**Computed effective electron masses across crystals that contain hafnium**

Here we compare effective electron masses for 11 crystals that contain hafnium. The values come from calculations with LDA, run in SIESTA. The structures were relaxed beforehand with PBEsol, a different method. Mean atomic mass needs no calculation. The formula alone gives it.

| crystal | electron mass (mₑ) | mean atomic mass (u) |
|---|---|---|
| Rb2CaHfSe4 (C2/m) | 0.46 | 88.2 |
| HfSnPb2O6 (P4/m) | 0.29 | 80.8 |
| SrHfO3 (P4mm) | 0.54 | 62.8 |
| Zr2HfSnS8 (I-4) | 0.48 | 61.3 |
| Hf3GeO8 (Amm2) | 0.61 | 61.3 |
| ZrHfO4 (I4_1/a) | 0.77 | 55.6 |
| Ba2Sr2Zr3HfO12 (P4mm) | 0.47 | 54.7 |
| Sr2ZrHfO6 (P4mm) | 0.55 | 54.1 |
| Hf2SiGeO8 (I-4) | 1.20 | 48.8 |
| Zr4HfO10 (I4/m) | 0.77 | 46.9 |
| ZrHfGe2O8 (I-4) | 0.75 | 45.2 |

The largest effective electron mass belongs to Hf2SiGeO8 (1.20 mₑ). The smallest effective electron mass belongs to HfSnPb2O6 (0.29 mₑ). As a rule, a higher mean atomic mass goes with a smaller effective electron mass. Some crystals may not follow it. Not every crystal fits. Hf3GeO8 has a higher mean atomic mass than Ba2Sr2Zr3HfO12 (61.3 u against 54.7 u), but a larger effective electron mass (0.61 mₑ against 0.47 mₑ). A mean effective electron mass of 0.85 mₑ holds for the 3 crystals that contain germanium. The remaining crystals average 0.54 mₑ.